**Calculated mean nearest-neighbour distance and surface energy for films with (111) faces**

The table below lists the mean nearest-neighbour distance and surface energy of 14 films with (111) faces, all calculated with PET-OMAD-S in UPET.

```
crystal	crystal structure	film	mean nearest-neighbour distance (Å)	surface energy (J/m²)
NbIr3(111)	Cu3Au type	6.8 Å	2.6813	2.69
Nb(111)	bcc	4.8 Å	2.5882	2.56
Ir2P(111)	antifluorite	16.1 Å	2.3788	2.29
Rh2P(111)	antifluorite	9.5 Å	2.3555	1.93
Ti3Au(111)	Cu3Au type	7.0 Å	2.8097	1.90
Zr3Al(111)	Cu3Au type	7.6 Å	2.9865	1.67
Pt(111)	fcc	9.0 Å	2.7589	1.60
LaB6(111)	Pm-3m	11.9 Å	1.8350	1.46
Sc3Sn(111)	Cu3Au type	10.3 Å	3.0894	1.18
NiAg3(111)	Cu3Au type	4.5 Å	2.6101	1.16
YIn3(111)	Cu3Au type	7.9 Å	3.1634	0.80
LaIn3(111)	Cu3Au type	8.1 Å	3.2468	0.65
YSn3(111)	Cu3Au type	13.4 Å	3.1728	0.48
Sn(111)	fcc	16.4 Å	3.2690	0.37
```

The mean nearest-neighbour distance spans from 1.8350 Å for LaB6(111) up to 3.2690 Å for Sn(111). Crystals with a larger mean nearest-neighbour distance tend to have a lower surface energy, though the trend is not strict. The trend breaks for NbIr3(111) relative to LaB6(111), where a larger mean nearest-neighbour distance (2.6813 Å rather than 1.8350 Å) comes with a surface energy that is higher, namely 2.69 J/m² rather than 1.46 J/m². The same happens with Zr3Al(111) and NiAg3(111), where Zr3Al(111) has a larger mean nearest-neighbour distance of 2.9865 Å against 2.6101 Å for NiAg3(111) and still ends up with a higher surface energy, 1.67 J/m² as opposed to 1.16 J/m². Nb(111) and NiAg3(111) have nearly the same mean nearest-neighbour distance (2.5882 Å and 2.6101 Å), yet their surface energy differs clearly, at 2.56 J/m² and 1.16 J/m².